This table covers 10 films that contain sulfur. Listed are electron affinity, ionisation energy and minimum direct gap, calculated at the revTPSS level with VASP. Before the calculations, each structure was relaxed with PBEsol.

```
crystal,crystal structure,film,electron affinity (eV),ionisation energy (eV),minimum direct gap (eV)
LaSO(110),Cmce,8.0 Å,1.5,3.62,2.30
SnPbSeS(11-20),R3m,8.4 Å,3.5,4.45,1.09
BaZnSO(100),Cmcm,5.9 Å,2.3,4.60,2.26
Ge5Te2Se2S(010),Cm,8.0 Å,4.2,4.74,0.75
Ge2TeS(11-20),R3m,8.0 Å,4.1,4.80,0.88
Zn2TeS(11-20),R3m,6.1 Å,3.7,5.53,2.02
CuBS2(110),I-42d,5.3 Å,4.4,5.60,1.18
SnS2(001),Fd-3m,10.4 Å,4.9,6.00,1.05
Zn3Cd2Se2S3(11-20),R3m,4.0 Å,3.3,6.02,2.68
ZnS(11-20),wurtzite,11.3 Å,3.3,6.16,2.81
```

SnS2(001) has the largest electron affinity, 4.9 eV, and LaSO(110) the smallest, 1.5 eV. In most pairs of crystals, the one with the larger electron affinity has the smaller minimum direct gap. An exception: CuBS2(110) has an electron affinity of 4.4 eV against 4.1 eV for Ge2TeS(11-20), so the larger value, but a minimum direct gap of 1.18 eV against 0.88 eV, which is larger.